Calculated band gaps of crystals that contain scandium

This table collects 10 crystals that contain scandium together with their band gaps. The values come from calculations with r2SCAN, run in VASP 6.6.1. Before these calculations, the crystal structures had been relaxed with a different method, PBE. You do not need a calculation for the mean atomic mass: it comes straight from the formula.

| crystal | band gap (eV) | mean atomic mass (u) |
|---|---|---|
| ScAuGe (half-Heusler) | 0.36 | 104.85 |
| ScHgC2 (P4/nmm) | 0.00 | 67.39 |
| Sc2Ni2Sn (P4/mbm) | 0.00 | 65.20 |
| ScNi2 (cubic Laves) | 0.00 | 54.11 |
| Sc2RuBiO6 (R3) | 0.00 | 49.60 |
| YScInN3 (Cmmm) | 1.06 | 48.45 |
| LuYSc2O6 (P4/mmm) | 2.96 | 44.98 |
| YSc2N3 (P-3m1) | 0.37 | 36.81 |
| YScO3 (R-3c) | 3.93 | 36.37 |
| ScGaN2 (C2/m) | 1.64 | 35.67 |

There is a tendency here: a larger band gap usually goes along with a lower mean atomic mass. ScAuGe and ScNi2 go against this. With 0.36 eV, ScAuGe has the larger band gap (for ScNi2 it is 0.00 eV), but the mean atomic mass of ScAuGe, 104.85 u, is higher than that of ScNi2, 54.11 u. We can split the table into two groups: 3 crystals that contain oxygen, with a mean band gap of 2.30 eV, and the rest, with a mean of 0.49 eV.